# Table: volumes per atom of crystals that contain cobalt

The table lists volumes per atom for 11 crystals that contain cobalt, calculated with r2SCAN in the unnamed code. Mean atomic mass comes from the formula alone, not from the calculations.

| crystal | volume per atom (Å³) | mean atomic mass (u) |
|---|---|---|
| CoO (CsCl type) | 8.92 | 37 |
| CoO (rock salt) | 8.37 | 37 |
| TiCo3H (Pm-3m) | 9.44 | 45 |
| Co2Si (Pnma) | 10.43 | 49 |
| Co3Si (P6_3/mmc) | 10.59 | 51 |
| TiCo (CsCl type) | 13.33 | 53 |
| TiCo3 (Cu3Au type) | 11.53 | 56 |
| Zn2Co (antifluorite) | 14.38 | 63 |
| CoSn (P6/mmm) | 16.60 | 89 |
| LaCd3Co2 (P6/mmm) | 19.55 | 99 |
| CoSn3 (Cu3Au type) | 21.36 | 104 |

Where the mean atomic mass is higher, the volume per atom is larger in most cases. The comparison between TiCo3 and TiCo breaks the pattern. The mean atomic mass is 56 u for TiCo3 and 53 u for TiCo, but the volume per atom of TiCo3, 11.53 Å³, is smaller than the 13.33 Å³ found for TiCo.